Table of density, minimum optical phonon frequency and Young's modulus for crystals that contain chromium

This table holds density, minimum optical phonon frequency and Young's modulus for 6 crystals that contain chromium. The values come from SevenNet-0 calculations in SevenNet.

```
crystal	structure	density (g/cm³)	min. optical phonon at Γ (cm⁻¹)	Young's modulus (GPa)
Cr2GaAuO4	C2/m	7.53	-44.76	119
Hf2Ta3CrSb2	Pm	13.07	79.62	131
Cr2MoO9	Cmmm	3.42	-487.80	161
Ti3Nb2Cr3N8	Pm	6.33	38.09	165
Sr2TiCrO6	P4/mmm	5.15	-195.20	171
CrInCN	P4/mmm	6.82	-272.11	176
```

Where the density is higher, the minimum optical phonon frequency is mostly higher as well. One exception: Cr2GaAuO4 has a higher density than Ti3Nb2Cr3N8 (7.53 g/cm³ against 6.33 g/cm³), while its minimum optical phonon frequency is lower (-44.76 cm⁻¹ against 38.09 cm⁻¹).

The highest minimum optical phonon frequency belongs to Hf2Ta3CrSb2, the lowest to Cr2MoO9. Mean minimum optical phonon frequency: -242.59 cm⁻¹ for the 3 crystals that contain oxygen, -51.47 cm⁻¹ for the rest.

A negative frequency in the table denotes an imaginary mode, so the structure is not stable in this form.